**On the band gap, density and volume per atom of crystals of space group F-43m that contain nitrogen**

The table below lists the band gap, density and volume per atom of 6 crystals of space group F-43m that contain nitrogen. All values were calculated with PBEsol using GPAW.

| crystal | band gap (eV) | density (g/cm³) | volume per atom (Å³) |
|---|---|---|---|
| Cs8BrN2Cl | 0.000 | 2.620 | 63.722 |
| Zr5SiN8 | 0.633 | 5.674 | 12.464 |
| Hf5SiN8 | 0.973 | 9.956 | 12.302 |
| SiGe5N8 | 1.919 | 6.134 | 9.732 |
| Co5N8 | 0.000 | 5.473 | 9.493 |
| BaMgAgN | 0.000 | 5.692 | 20.679 |

As a rule, though not without exceptions, the crystals with the larger band gaps are also those with the higher densities. The tendency does not hold for Zr5SiN8 and BaMgAgN. Here Zr5SiN8 has the larger band gap (0.633 eV, against 0.000 eV for BaMgAgN), but its density, 5.674 g/cm³, is lower than the 5.692 g/cm³ found for BaMgAgN.